### Table of band gaps for crystals of space group Cm

Below are 7 crystals of space group Cm with their band gaps. The values come from calculations with HSEsol, run in VASP. The geometries come from an earlier relaxation with LDA. The mean atomic mass was not calculated with the other values. It is taken from the formula.

```
crystal        mean atomic mass (u)  band gap (eV)
Zn4TeSe3                         78           1.98
SiGe2Sn                          73           0.69
MnHg2Te3                        140           0.78
BaSrTi2O6                        42           3.32
Zn5CdSe3S3                       64           2.23
Mg2ZnHg3Te6                     123           1.17
Sc4ZrHfSi2O14                    33           6.54
```

Crystals with a higher mean atomic mass mostly have a smaller band gap. An exception is Mg2ZnHg3Te6. It has a higher mean atomic mass than SiGe2Sn (123 u and 73 u), yet a larger band gap (1.17 eV and 0.69 eV).

The table can be split by whether the crystals contain tellurium. The 3 that do have a mean band gap of 1.31 eV. The others have a mean of 3.19 eV. Of these crystals, Sc4ZrHfSi2O14 has the largest band gap, at 6.54 eV. SiGe2Sn has the smallest band gap, at 0.69 eV.